Using UPET 0.3.1, PET-MAD-S 1.6 calculations were carried out for 8 crystals that contain mercury. The table holds their calculated maximum zone-centre phonon frequency without LO shift, Young's modulus and elastic constant C12.

```
crystal      structure  max. phonon at Γ, no LO shift (cm⁻¹)  Young's modulus (GPa)  C12 (GPa)
Hg3Pt2Sn           R3m                                 150.5                  29.24      89.43
HgSnN2             R3m                                 629.8                  83.40      76.00
HgSnPN            P3m1                                 591.8                  68.50      55.86
BeHgS2            P3m1                                 598.9                  77.00      45.40
Cu2HgSiTe4         I-4                                 314.8                  55.78      44.18
Hg6TeSe2S3        P3m1                                 262.9                  37.30      40.50
Mg3ZnHg2Te6       P3m1                                 281.4                  31.64      30.47
Sr4CdHgGe2        R-3m                                 122.9                  60.21      17.61
```

A higher Young's modulus tended to go with a higher maximum zone-centre phonon frequency without LO shift. Against this, Sr4CdHgGe2 had a higher Young's modulus than Mg3ZnHg2Te6 (60.21 GPa and 31.64 GPa), while its maximum zone-centre phonon frequency without LO shift was lower (122.9 cm⁻¹ and 281.4 cm⁻¹). Of all entries, HgSnN2 gave the highest Young's modulus (83.40 GPa) and Hg3Pt2Sn the lowest (29.24 GPa).